The table below collects the density of states near the Fermi level and substitution energy for 13 bismuth-doped crystals that contain tellurium, computed with PBE+D3(BJ) in GPAW 26.7.0.

| crystal | crystal structure | defect | DOS within 0.4 eV of the Fermi level (states/eV per atom) | substitution energy (eV) |
|---|---|---|---|---|
| PdPtTe2 | R3m | Bi-doped, cell of 28 atoms | 0.47 | 0.290 |
| Hf2SnTe6 | P-3m1 | Bi-doped, cell of 36 atoms | 0.39 | 0.359 |
| TaMo3Te2S6 | P-6m2 | Bi-doped, cell of 36 atoms | 0.28 | 0.872 |
| Sn2TeSeS2 | P3m1 | Bi-doped, +1% biaxial strain in the (0001) plane, cell of 24 atoms | 0.39 | 0.327 |
| Ta2TeSe3 | P3m1 | Bi-doped, cell of 36 atoms | 0.59 | 1.723 |
| Pt3Te2Se3S | P3m1 | Bi-doped, cell of 36 atoms | 0.34 | 0.313 |
| IrTe2 | CdI2 type | Bi-doped, cell of 27 atoms | 0.44 | 0.550 |
| ReMoTeS3 | P3m1 | Bi-doped, cell of 24 atoms | 0.30 | 0.133 |
| HfPt2Te5Se | P3m1 | Bi-doped, cell of 36 atoms | 0.33 | 0.113 |
| ZrHf2TeSe5 | P3m1 | Bi-doped, cell of 36 atoms | 0.22 | 1.345 |
| Pt4Te3Se5 | P3m1 | Bi-doped, cell of 36 atoms | 0.35 | 0.240 |
| NbMoTe2Se2 | P-6m2 | Bi-doped, cell of 24 atoms | 0.42 | 0.522 |
| In2Te3 | R-3m | Bi-doped, cell of 35 atoms | 0.36 | 0.774 |

If we look down the density of states near the Fermi level column, Bi-doped Ta2TeSe3 has the highest density of states near the Fermi level, 0.59 states/eV per atom, while Bi-doped ZrHf2TeSe5 has the lowest density of states near the Fermi level, 0.22 states/eV per atom. Knowing the density of states near the Fermi level of one of these crystals wouldn't let us guess its substitution energy with any confidence. Every defect is neutral. Its energy is for atoms exchanged with the pure elements.